The volume per atom and density of crystals that contain aluminium from calculation

The table lists the volume per atom and density of 14 crystals that contain aluminium, calculated with MACE-MPA-0 in MACE. The mean atomic mass requires no calculation, since the formula alone fixes it.

| crystal | structure | mean atomic mass (u) | volume per atom (Å³) | density (g/cm³) |
|---|---|---|---|---|
| AlAuPt10P2 | Pmmm | 159.76 | 15.53 | 17.081 |
| LaAlPt2Si | P4/nmm | 116.83 | 19.23 | 10.088 |
| AlIn3As4 | P-43m | 83.89 | 27.97 | 4.980 |
| AlGa7Sb2As6 | Pm | 75.51 | 25.21 | 4.973 |
| AlIn3As2P2 | Cmm2 | 72.90 | 26.37 | 4.590 |
| AlGaSbN | P222_1 | 58.12 | 18.46 | 5.229 |
| AlCu | P4/nmm | 45.26 | 13.79 | 5.452 |
| Al4CoNi | I422 | 37.59 | 13.87 | 4.500 |
| Al3Ni | Pnma | 34.91 | 14.54 | 3.987 |
| Al2GaInO6 | R3 | 33.45 | 9.97 | 5.569 |
| ScAlGa2N4 | P3m1 | 33.43 | 12.10 | 4.589 |
| YSc3AlN5 | Imm2 | 32.08 | 11.63 | 4.581 |
| YSc2Al3O9 | Cmmm | 26.92 | 9.93 | 4.503 |
| AlFeF5 | Immm | 25.40 | 12.32 | 3.423 |

AlAuPt10P2 has the highest density in the table, at 17.081 g/cm³, and AlFeF5 the lowest, at 3.423 g/cm³. Ordered by density, the crystals fall roughly into the same order of mean atomic mass. Al2GaInO6 is an exception: its density is higher than that of AlIn3As2P2 (5.569 g/cm³ against 4.590 g/cm³), yet its mean atomic mass is lower (33.45 u against 72.90 u). AlIn3As2P2 has the heavier atoms, yet its density is below that of Al2GaInO6. The cause is the volume per atom, 26.37 Å³ against 9.97 Å³, which enters the density as the denominator under the mean atomic mass.